## Calculated maximum atomic spin moment and gap between filled and empty levels of point defects in crystals that contain oxygen

For 16 point defects in crystals that contain oxygen, the maximum atomic spin moment and gap between filled and empty levels below were calculated with HSE06@PBE using GPAW. Structures had been relaxed with PBEsol before these calculations.

| crystal | crystal structure | defect | max. spin moment of an atom (μB) | gap between filled and empty levels (eV) |
|---|---|---|---|---|
| Y2TaNbO8 | C2 | Nb interstitial, cell of 25 atoms | 0.29 | 1.129 |
| SiGeN2O | P2_1 | Si vacancy, cell of 29 atoms | 0.42 | 1.409 |
| YTaO4 | P2/c | 6.25% P | 0.21 | 1.625 |
| Li2WSnO6 | R3 | W vacancy, cell of 39 atoms | 0.50 | 1.636 |
| Mg5ZnO6 | C2/m | 6.67% Au | 0.46 | 1.761 |
| Si3GeO8 | C2 | Si vacancy (site 1 of 2), cell of 23 atoms | 0.56 | 2.056 |
| Ge2N2O | Cmc2_1 | P-doped, cell of 30 atoms | 0.30 | 2.083 |
| HfO2 | P2_1/c | 6.25% N | 0.25 | 2.196 |
| Mg2SiO4 | P-3m1 | 12.5% N | 0.27 | 2.246 |
| B2O3 | P3_121 | B interstitial, cell of 46 atoms | 0.10 | 2.319 |
| Ba3Sr3P4O16 | C2/m | Cl-doped, cell of 26 atoms | 0.26 | 2.392 |
| CO2 | Ima2 | 12.5% P | 0.36 | 2.426 |
| Ga3InO6 | Cm | 5.56% N | 0.30 | 2.861 |
| NaLiTa2O6 | R3 | Ta vacancy (site 1 of 2), cell of 39 atoms | 0.21 | 2.867 |
| AlPO4 | I-4 | P vacancy, −1% biaxial strain in the (001) plane, cell of 47 atoms | 0.75 | 3.028 |
| Al2O3 | C2/m | 8.33% N | 0.28 | 3.450 |

The maximum atomic spin moment and the gap between filled and empty levels show no clear relation in this table. The maximum atomic spin moment is largest for the P vacancy in AlPO4 and smallest for the B interstitial in B2O3, at 0.75 μB and 0.10 μB.